## Results for crystals of space group I-4: formation energy, mean nearest-neighbour distance and maximum zone-centre phonon frequency without LO shift

This table holds calculated formation energy, mean nearest-neighbour distance and maximum zone-centre phonon frequency without LO shift for 10 crystals of space group I-4, obtained with MACE-MPA-0 in MACE 0.3.16. The mean atomic mass followed directly from the chemical formula.

| crystal | formation energy (eV/atom) | mean nearest-neighbour distance (Å) | mean atomic mass (u) | max. phonon at Γ, no LO shift (cm⁻¹) |
|---|---|---|---|---|
| AlPS4 | -0.56 | 2.1051 | 31 | 487.2 |
| Ag2GePbSe4 | -0.26 | 2.5602 | 101 | 211.9 |
| Al4Sb2AsP | -0.33 | 2.4723 | 57 | 369.8 |
| GaInAu2S4 | -0.33 | 2.3981 | 88 | 296.4 |
| AlPO4 | -2.84 | 1.5732 | 20 | 1084.6 |
| AlPSe4 | -0.38 | 2.2742 | 62 | 364.3 |
| GaInAg2S4 | -0.49 | 2.4058 | 66 | 312.5 |
| Mg4SiSnO8 | -2.58 | 1.8568 | 27 | 818.3 |
| K2GaInS4 | -0.97 | 2.5506 | 49 | 325.9 |
| SrCaHfIrO6 | -2.65 | 2.1265 | 59 | 751.8 |

The maximum zone-centre phonon frequency without LO shift ranged from 211.9 cm⁻¹ for Ag2GePbSe4 to 1084.6 cm⁻¹ for AlPO4. On the whole, the mean atomic mass fell as the maximum zone-centre phonon frequency without LO shift rose, though not in every case. A counterexample was SrCaHfIrO6 compared with K2GaInS4. Its maximum zone-centre phonon frequency without LO shift of 751.8 cm⁻¹ exceeded the 325.9 cm⁻¹ of K2GaInS4, but its mean atomic mass of 59 u was higher than the 49 u of K2GaInS4. The maximum zone-centre phonon frequency without LO shift decreased steadily along AlPO4 1084.6 cm⁻¹, AlPS4 487.2 cm⁻¹, AlPSe4 364.3 cm⁻¹, where only one element changed down its group.